Calculated surface energy, density of states near the Fermi level and work function for films with (0001) faces

The table lists surface energy, density of states near the Fermi level and work function for 6 films with (0001) faces. We compute every value with PBEsol, running Quantum ESPRESSO 7.5.

```
crystal	crystal structure	film	surface energy (J/m²)	DOS within 0.2 eV of the Fermi level (states/eV per atom)	work function (eV)
NbSi2(0001)	P6_422	13.1 Å	2.5	0.6	4.1
Mg(0001)	hcp	15.5 Å	0.6	0.4	3.8
ReW3(0001)	R-3m	3.6 Å	3.6	1.2	4.5
TiCoO3(0001)	R-3	4.6 Å	0.7	0.4	5.3
Tc(0001)	hcp	13.2 Å	2.6	0.8	4.8
Sb(0001)	R-3m	18.4 Å	0.3	0.1	4.3
```

When the density of states near the Fermi level goes up, the surface energy mostly goes up with it. ReW3(0001) has the highest density of states near the Fermi level in the table, 1.2 states/eV per atom, and Sb(0001) has the lowest, 0.1 states/eV per atom.